### Films that contain hafnium: mean nearest-neighbour distance and surface energy

Calculations with MACE-MPA-0 in MACE 0.3.16 were carried out for 11 films that contain hafnium. The table lists the resulting mean nearest-neighbour distance and surface energy.

| crystal | crystal structure | film | mean nearest-neighbour distance (Å) | surface energy (J/m²) |
|---|---|---|---|---|
| Sr2HfSiO6(110) | Fm-3m | 10.9 Å | 1.98 | 2.2 |
| HfB2(11-20) | P6/mmm | 10.9 Å | 1.99 | 3.0 |
| HfTiCN(11-20) | R-3m | 6.3 Å | 2.05 | 2.8 |
| HfTi5N6(100) | C2/m | 13.5 Å | 2.08 | 2.5 |
| Zr2Hf3TiN6(100) | C2/m | 9.5 Å | 2.16 | 2.4 |
| Hf2Ta3C5(110) | I4/mmm | 9.1 Å | 2.19 | 1.9 |
| Hf4CN(010) | Cmmm | 3.8 Å | 2.19 | 2.0 |
| HfCoNiSi2(100) | I-4m2 | 5.6 Å | 2.35 | 2.2 |
| HfGaNi2As(100) | I4mm | 3.8 Å | 2.36 | 1.4 |
| ZrHfS4(100) | I-4m2 | 5.1 Å | 2.42 | 0.2 |
| ZrHf(11-20) | WC type | 4.8 Å | 2.99 | 1.7 |

- Of all entries, ZrHf(11-20) had the largest mean nearest-neighbour distance (2.99 Å) and Sr2HfSiO6(110) the smallest (1.98 Å).
- A higher surface energy mostly went together with a smaller mean nearest-neighbour distance.
- Against the tendency, HfTi5N6(100) shows a higher surface energy than Sr2HfSiO6(110) (2.5 J/m² vs. 2.2 J/m²), while its mean nearest-neighbour distance is larger (2.08 Å vs. 1.98 Å).